Using the unnamed code with PBE, the defect formation energy and maximum shift of a host atom were calculated for 10 point defects in crystals that contain nitrogen, and the results are gathered in the table.

| crystal | crystal structure | defect | defect formation energy (eV) | max. shift of a host atom (Å) |
|---|---|---|---|---|
| Ta5NbN3 | Cm | Ta interstitial, cell of 28 atoms | 9.3 | 1.79 |
| NbN | WC type | N interstitial, cell of 55 atoms | 6.3 | 0.63 |
| Al2InN3 | Cmc2_1 | In vacancy, cell of 47 atoms | 5.7 | 0.21 |
| TaMoN2 | P-3m1 | C interstitial, cell of 33 atoms | 3.8 | 0.61 |
| AlGaIn4N6 | Cm | N interstitial, cell of 37 atoms | 3.0 | 0.61 |
| Hf3ZnN | Cmcm | Zn interstitial, cell of 31 atoms | 3.0 | 0.59 |
| TaW2Mo2N5 | P3m1 | Mo vacancy (site 2 of 2), cell of 39 atoms | -0.1 | 0.15 |
| HfMoN2 | P-6m2 | Mo vacancy, cell of 31 atoms | -0.3 | 0.35 |
| TaW2N3 | P-6m2 | N vacancy (next to 6 W), cell of 23 atoms | -0.5 | 0.05 |
| ScGa2N3 | P6_3mc | F interstitial, cell of 49 atoms | -0.9 | 0.13 |

The largest maximum shift of a host atom in the table belongs to the Ta interstitial in Ta5NbN3 (1.79 Å), and the smallest to the N vacancy in TaW2N3 (0.05 Å). Broadly, crystals with a larger maximum shift of a host atom also tend to have a higher defect formation energy. The N interstitial in AlGaIn4N6 does not fit this tendency: its maximum shift of a host atom is larger than that of the In vacancy in Al2InN3 (0.61 Å against 0.21 Å), yet its defect formation energy is lower (3.0 eV against 5.7 eV). The defects are neutral, and their energies refer to atoms exchanged with the pure elements.